Below you find the volume per atom and density of 10 crystals of space group F-43m. None of these values were measured. They were calculated with PET-MAD-S 1.6 in UPET. The mean atomic mass was not computed by the program. It is simply worked out from the formula.

```
crystal      mean atomic mass (u)  volume per atom (Å³)  density (g/cm³)
LiLaHfTiO6                   46.8                 12.50             6.22
SrCaZrSnO6                   43.4                 13.62             5.29
CsRbInAgF6                   55.5                 18.22             5.06
CsKPtF6                      53.5                 18.38             4.83
SiGeO4                       27.5                 18.69             2.44
CsLiMoO4                     42.8                 21.10             3.37
Al5AgSe8                     62.5                 21.89             4.74
CsRbInAgCl6                  65.4                 28.69             3.78
CsRbSCl6                     51.5                 28.89             2.96
CsRbInAgBr6                  92.0                 33.35             4.58
```

There is a tendency in the table. Crystals with a higher density generally show a smaller volume per atom. It holds for most crystals, but not necessarily for all. Be careful with this trend. For CsRbInAgBr6, the density is 4.58 g/cm³ and the volume per atom is 33.35 Å³. For SiGeO4, the density is 2.44 g/cm³ and the volume per atom is 18.69 Å³. Here the higher density comes with a volume per atom that is larger. The atoms of CsRbInAgBr6 have a mean mass of 92.0 u. For SiGeO4, the mean mass is 27.5 u. This difference makes CsRbInAgBr6 the denser crystal. It does so even though CsRbInAgBr6 has the larger volume per atom. Density is simply mean atomic mass divided by volume per atom.